The mean nearest-neighbour distance and lattice parameter c of crystals of space group P-31m

For each of 11 crystals of space group P-31m, the table gives the mean nearest-neighbour distance and lattice parameter c as calculated with rev-vdW-DF2 in CP2K.

```
crystal,mean nearest-neighbour distance (Å),c (Å)
BiI3,3.130,7.02
SbI3,3.073,6.98
YI3,3.032,6.98
AsI3,2.900,6.89
ScI3,2.890,6.85
AlPbTe3,2.880,6.67
GeSn2Se6,2.670,6.10
Pt2SnS6,2.433,5.56
PbSb2O6,2.115,5.41
CaSb2O6,2.091,5.02
Li2HfF6,2.010,4.63
```

On the whole, a larger mean nearest-neighbour distance goes with a larger lattice parameter c. The mean nearest-neighbour distance ranges from 2.010 Å for Li2HfF6 to 3.130 Å for BiI3.